**Values of gap between filled and empty levels, maximum atomic spin moment and maximum shift of a host atom for fluorine interstitials in crystals that contain fluorine**

The table lists gap between filled and empty levels, maximum atomic spin moment and maximum shift of a host atom for 6 fluorine interstitials in crystals that contain fluorine. All values were calculated with PBEsol in GPAW.

| crystal | crystal structure | defect | gap between filled and empty levels (eV) | max. spin moment of an atom (μB) | max. shift of a host atom (Å) |
|---|---|---|---|---|---|
| K2PtF6 | P-3m1 | F interstitial, cell of 28 atoms | 0.45 | 0.33 | 0.8 |
| SrF2 | fluorite | F interstitial, cell of 25 atoms | 0.00 | 0.33 | 0.1 |
| CaF2 | fluorite | F interstitial, cell of 25 atoms | 0.00 | 0.35 | 0.1 |
| KAlF4 | P4/mbm | F interstitial, cell of 25 atoms | 1.34 | 0.45 | 0.8 |
| K2GeF6 | P-3m1 | F interstitial, cell of 28 atoms | 1.48 | 0.48 | 0.6 |
| GaF3 | R-3c | F interstitial, cell of 33 atoms | 1.65 | 0.53 | 0.4 |

Crystals with a larger maximum atomic spin moment mostly have a larger gap between filled and empty levels too. An exception is the F interstitial in CaF2. It has a larger maximum atomic spin moment than the F interstitial in K2PtF6 (0.35 μB and 0.33 μB), yet a smaller gap between filled and empty levels (0.00 eV and 0.45 eV).